**Computed ionisation energy, band gap and electron affinity of films that contain barium**

The values of ionisation energy, band gap and electron affinity in the table come from HSE06 calculations in VASP 6.6.1 on 9 films that contain barium. We take the crystal structures as relaxed with PBEsol and do not relax them again.

```
crystal            crystal structure                     film  ionisation energy (eV)  band gap (eV)  electron affinity (eV)
BaLiBi(11-20)                  P-6m2                   12.1 Å                     3.2          0.445                     2.7
BaHfN2(11-20)                    R3m                    5.5 Å                     3.3          0.983                     2.3
BaTe3(100)                   P-42_1m                    4.0 Å                     4.8          1.329                     3.5
Ba6Sr5Pb4S15(100)                  –  11 Å, Pb at the surface                     5.1          1.634                     3.5
BaTe(110)                  rock salt                    9.8 Å                     4.5          2.247                     2.2
BaSrTe2(110)                       –   9 Å, Ba at the surface                     4.4          2.261                     2.1
BaS(110)                   rock salt                   15.7 Å                     4.4          2.551                     1.8
BaNiO3(11-20)                 P6_3mc                    5.6 Å                     6.1          3.038                     3.1
BaIF(100)                     P4/nmm                   11.5 Å                     5.8          4.507                     1.3
```

The table places BaIF(100) at the top in band gap, with 4.507 eV, and BaLiBi(11-20) at the bottom, with 0.445 eV. A larger band gap tends to go with a higher ionisation energy in this set. One exception involves BaS(110) and Ba6Sr5Pb4S15(100). The band gap of BaS(110) is larger (2.551 eV against 1.634 eV), but its ionisation energy is lower (4.4 eV against 5.1 eV).